## Calculated band gaps for crystals that contain bismuth

For 7 crystals that contain bismuth, the band gaps were calculated with HSE06, using VASP 6.6.1. The results are given in the following table. The crystal structures had been relaxed beforehand with a different method, PBEsol. The mean atomic mass requires no calculation of the kind described here. It is fixed by the formula.

```
crystal       structure  mean atomic mass (u)  band gap (eV)
Sc2BiClO4        P4/mmm                    50           3.53
Sc2BiBrO4        P4/mmm                    55           3.48
ScAlBi2O6         P-6m2                    59           2.27
Sc2BiIO4         P4/mmm                    61           3.35
Cs2AgBiCl6       P4/mmm                    80           1.35
TlBiS2             R-3m                   119           0.67
InBi        zinc blende                   162           0.00
```

The band gap ranges from 0.00 eV for InBi to 3.53 eV for Sc2BiClO4. The data indicate that a smaller band gap is usually found alongside a higher mean atomic mass. Sc2BiIO4 and ScAlBi2O6 do not follow the tendency. The mean atomic mass is 61 u for Sc2BiIO4 and 59 u for ScAlBi2O6, so higher for Sc2BiIO4, while the band gap of Sc2BiIO4 (3.35 eV) is larger than that of ScAlBi2O6 (2.27 eV). The band gap drops at each step of the series Sc2BiClO4 3.53 eV, Sc2BiBrO4 3.48 eV, Sc2BiIO4 3.35 eV, in which one element descends its group.